Calculated formation energy, band gap and volume per atom of crystals that contain oxygen

For 8 crystals that contain oxygen, the formation energy, band gap and volume per atom were calculated with vdW-DF-cx using SIESTA 5.4.2, and the results are collected in the following table. Of the quantities in the table, the mean atomic mass is the one that follows from the formula rather than from a calculation.

```
crystal,structure,formation energy (eV/atom),mean atomic mass (u),band gap (eV),volume per atom (Å³)
NbO2,rutile,-2.732,41.63,0.0,11.75
Li5In3O4,C2/m,-1.243,36.93,0.0,15.20
PtO2,rutile,-0.691,75.69,0.0,10.99
K3Cr2AgO8,P-3m1,-1.984,32.65,2.3,15.92
ZnAlGaO4,Imma,-2.352,32.30,3.1,10.16
Ba2I2O,Ibam,-2.680,108.89,3.4,35.01
ZrHfO4,Pc,-3.737,55.62,3.8,11.54
Y2O3,P-3m1,-3.905,45.16,4.1,13.40
```

On the whole, the formation energy runs against the band gap, with crystals of larger band gap mostly showing a lower formation energy. A counterexample is provided by K3Cr2AgO8, whose band gap of 2.3 eV is larger than the 0.0 eV of NbO2, while its formation energy of −1.984 eV/atom is higher than that of NbO2, which is −2.732 eV/atom.